Phosphorus-doped crystals: distance to the site's neighbours and change in volume per atom

We calculated the distance to the site's neighbours and change in volume per atom of 8 phosphorus-doped crystals with PBE+D3(BJ). The calculations were run in CP2K. The results are in the table.

\begin{tabular}{lrrrr}
\hline
crystal & crystal structure & defect & mean distance to neighbours (Å) & change in volume (\%) \\
\hline
Cd4Te3Se & R3m & P-doped, cell of 32 atoms & 2.5289 & -1.1 \\
Ge3Sn & P3m1 & P-doped, cell of 36 atoms & 2.5588 & -0.3 \\
CdTe & P3\_121 & P-doped, cell of 24 atoms & 2.5331 & -2.8 \\
Ge2Sn & P-3m1 & P-doped, cell of 24 atoms & 2.5069 & -0.2 \\
Al2GaSb3 & P3m1 & P-doped, cell of 24 atoms & 2.4486 & -2.8 \\
Se & P3\_121 & P-doped, cell of 27 atoms & 2.3367 & -2.8 \\
Si3Ge2C & I-4m2 & P-doped, cell of 30 atoms & 2.4227 & 3.3 \\
Sn3SeS5 & P3m1 & P-doped, cell of 36 atoms & 2.5995 & -1.4 \\
\hline
\end{tabular}

There is no clear trend between distance to the site's neighbours and change in volume per atom in this set of crystals. In the table, the distance to the site's neighbours ranges from 2.3367 Å for P-doped Se to 2.5995 Å for P-doped Sn3SeS5. So P-doped Sn3SeS5 has the largest distance to the site's neighbours and P-doped Se the smallest distance to the site's neighbours.